**Calculated maximum atomic spin moment and distance to the site's neighbours of point defects in crystals that contain carbon**

Table contents: maximum atomic spin moment and distance to the site's neighbours of 14 point defects in crystals that contain carbon, from PBE calculations performed with GPAW 26.7.0.

```
crystal,crystal structure,defect,max. spin moment of an atom (μB),mean distance to neighbours (Å)
NaLiC2,C2,"Ba-doped, cell of 24 atoms",0.1,3.1688
SiSnC2,P6_3mc,25% Bi,0.2,2.5244
HfSiC2,R3m,"7.14% P, +2.25% biaxial strain in the (0001) plane",0.0,2.3924
Ti3Cr3Al2C4,P3m1,16.7% Nb,1.4,2.2259
VWC2,Pmm2,25% B,0.1,2.1912
Ti5CN4,I4/m,20% Mn,2.9,2.1404
TiSi5C6,P3m1,16.7% B,0.4,2.1096
YNi2B2C,I4/mmm,25% Mn,1.6,2.0830
HfTi2Si3C6,P31m,5.56% B,0.2,2.0806
Ti2Si3C5,P3m1,"Ta-doped, cell of 30 atoms",0.1,2.0403
In2CS,R3m,"Ti-doped, cell of 28 atoms",0.5,1.9427
LiC,Immm,"Al-doped, −1.5% biaxial strain in the (100) plane, cell of 32 atoms",0.1,1.8358
C,–,"3.12% P, sheet",0.1,1.7645
Rb2PdC2,P-3m1,"B-doped, −0.75% biaxial strain in the (0001) plane, cell of 30 atoms",0.3,1.4125
```

The data give no consistent trend linking maximum atomic spin moment to distance to the site's neighbours. For Ti3Cr3Al2C4 with 16.7% Nb and VWC2 with 25% B, distance to the site's neighbours agrees closely (2.2259 Å against 2.1912 Å), but maximum atomic spin moment does not (1.4 μB against 0.1 μB).